In the table, calculated values of the distance to the site's neighbours and maximum gap near the Fermi level are given for 11 point defects in crystals that contain selenium. The calculations were performed with VASP at the PBE+D3(BJ) level.

| crystal | crystal structure | defect | mean distance to neighbours (Å) | max. gap near the Fermi level (eV) |
|---|---|---|---|---|
| WSe2 | P6_3/mmc | P-doped, cell of 24 atoms | 2.411 | 0.554 |
| W2SeS3 | P-3m1 | 8.33% Nb | 2.496 | 0.532 |
| Mo2TeSe3 | P3m1 | Ta-doped, cell of 24 atoms | 2.569 | 0.409 |
| MoSeS | R3m | 8.33% Cl | 2.483 | 0.611 |
| Sn2Se3S | P-3m1 | 5.56% Cl | 2.803 | 0.355 |
| SbSeI | Pnma | 25% Pb | 3.117 | 1.214 |
| Sb2Se3 | Pnma | 8.33% As | 2.741 | 0.347 |
| GaIn3Se3S | P3m1 | Te-doped, cell of 32 atoms | 2.806 | 0.478 |
| W2Mo2Se3S5 | P3m1 | Br-doped, cell of 36 atoms | 2.623 | 0.243 |
| BiSbTeSe2 | P2/m | 6.25% P | 2.687 | 0.271 |
| ReSeS | P-1 | 25% Cl | 2.615 | 0.720 |

Within this table, the distance to the site's neighbours shows no recognisable trend with the maximum gap near the Fermi level. The extremes of the maximum gap near the Fermi level are given by SbSeI with 25% Pb with 1.214 eV at the upper end and by Br-doped W2Mo2Se3S5 with 0.243 eV at the lower end.